Table of shear modulus, maximum zone-centre phonon frequency without LO shift and bulk modulus: crystals of space group Pmmm

Calculated with PET-MAD-S 1.6 in UPET: shear modulus, maximum zone-centre phonon frequency without LO shift and bulk modulus of 15 crystals of space group Pmmm. The mean atomic mass is not a calculated result. It follows from the formula.

```
crystal,shear modulus (GPa),mean atomic mass (u),"max. phonon at Γ, no LO shift (cm⁻¹)",bulk modulus (GPa)
CaZrIn10Rh2,33,106.09,205,68
CsKCa2As2,13,67.00,208,25
Ti2SiGe,33,49.11,376,125
Ta5NbC6,137,89.14,585,250
Ta3AgPtW3,75,174.66,203,230
YScIn2N4,115,52.44,585,185
BaLaAg10,15,112.91,167,61
Ti3NbSi4,56,43.61,404,136
ZnAgPt2,41,140.85,189,157
AlCuAgPt,55,98.37,245,144
Sc2Cu3Ru3C2,71,60.78,667,173
CsPbIF2,5,101.00,277,26
ZrTa3C4,148,85.26,640,245
CsGeI2Br,10,107.85,128,19
CaZn2SbP,27,64.71,314,56
```

The table shows a tendency: a higher bulk modulus goes mostly with a higher shear modulus. ZnAgPt2 and Ti3NbSi4 go against this. ZnAgPt2 has the higher bulk modulus (157 GPa against 136 GPa), yet its shear modulus is lower: 41 GPa against 56 GPa. Of all entries, Ta5NbC6 shows the highest bulk modulus (250 GPa) and CsGeI2Br the lowest (19 GPa). Of the crystals listed, 3 contain tantalum. For them the bulk modulus averages 242 GPa. The remaining crystals average 98 GPa.